Crystals of the CsCl type: calculated lattice parameter a and Poisson's ratio

This table gives the lattice parameter a and Poisson's ratio for 11 crystals of the CsCl type. The values come from calculations with PBE, done in GPAW.

| crystal | a (Å) | Poisson's ratio |
|---|---|---|
| LiAu | 3.1366 | 0.4054 |
| LiAg | 3.1814 | 0.3626 |
| PtGe | 3.1893 | 0.4690 |
| NbMo | 3.2245 | 0.3328 |
| AuPt | 3.2337 | 0.4232 |
| ScCu | 3.2595 | 0.2998 |
| MnCd | 3.2847 | 0.3544 |
| CeMg | 3.8435 | 0.2339 |
| KI | 4.3322 | 0.3133 |
| RbI | 4.4887 | 0.2858 |
| CsI | 4.6691 | 0.2662 |

The Poisson's ratio ranges from 0.2339 for CeMg to 0.4690 for PtGe. The table shows an inverse link. A larger lattice parameter a mostly comes with a lower Poisson's ratio. PtGe does not fit the pattern when set beside LiAu. Its lattice parameter a is larger (3.1893 Å against 3.1366 Å). Its Poisson's ratio is higher (0.4690 against 0.4054). Consider KI 0.3133, RbI 0.2858, CsI 0.2662. Only one element changes, going down its group. The Poisson's ratio drops each time.